### Calculated band gaps of crystals that contain sodium

We calculated the band gaps of 13 crystals that contain sodium. The method was r2SCAN, and the program was VASP 6.6.1. The crystal structures were relaxed beforehand with PBEsol. The calculations do not give the mean atomic mass. We obtain it from the formula.

\begin{tabular}{lrrr}
\hline
crystal & structure & band gap (eV) & mean atomic mass (u) \\
\hline
NaCd & Pmmn & 0.00 & 68 \\
NaLaTi2O6 & Amm2 & 2.43 & 35 \\
Na5LiTe6 & P-62m & 0.00 & 74 \\
Na2TeO3 & P321 & 3.37 & 37 \\
Na2TaMn3O8 & R-3m & 0.00 & 37 \\
Na2Mn2AsP & P4mm & 0.00 & 44 \\
Na3LiO2 & Pn-3m & 3.08 & 18 \\
NaNO3 & R-3c & 3.55 & 17 \\
Na2CdSnS4 & I-42m & 2.51 & 51 \\
NaSe3N & R-3c & 0.00 & 55 \\
NaClO3 & P2\_13 & 6.20 & 21 \\
NaCu7O4 & P2/m & 0.97 & 44 \\
NaHO & Pbcm & 4.24 & 13 \\
\hline
\end{tabular}

Crystals with a higher mean atomic mass mostly have a smaller band gap. There are exceptions. Na2TaMn3O8 and Na2CdSnS4 are a counterexample. With 51 u against 37 u, Na2CdSnS4 has the higher mean atomic mass. But its band gap is larger: 2.51 eV, against 0.00 eV for Na2TaMn3O8. The same happens with NaClO3 and NaNO3. Here NaClO3 has the higher mean atomic mass (21 u, while NaNO3 has 17 u). Still, NaClO3 has the larger band gap: 6.20 eV against 3.55 eV. The mean band gap is 2.98 eV for the 8 crystals that contain oxygen, and 0.50 eV for the rest.